Results for crystals that contain strontium: elastic constant C11, transverse speed of sound and mean nearest-neighbour distance

The table lists the elastic constant C11, transverse speed of sound and mean nearest-neighbour distance of 6 crystals that contain strontium, calculated with PW91 in SIESTA.

| crystal | structure | C11 (GPa) | transverse speed of sound (km/s) | mean nearest-neighbour distance (Å) |
|---|---|---|---|---|
| SrTi2PbO6 | Fm-3m | 319 | 4.06 | 2.1383 |
| Sr2NbSnO6 | P4/mmm | 254 | 3.60 | 2.2088 |
| SrGa2 | P6/mmm | 103 | 2.56 | 2.8466 |
| SrCl2 | fluorite | 69 | 2.15 | 3.0500 |
| SrBr2 | fluorite | 59 | 1.58 | 3.2263 |
| SrI2 | fluorite | 51 | 1.33 | 3.4901 |

Each crystal holds the same place in the order by elastic constant C11 as in the order by transverse speed of sound. No crystal here exceeds SrTi2PbO6 in transverse speed of sound, and none falls below SrI2. Along SrCl2 2.15 km/s, SrBr2 1.58 km/s, SrI2 1.33 km/s, where a single element moves down its group, the transverse speed of sound drops at every step.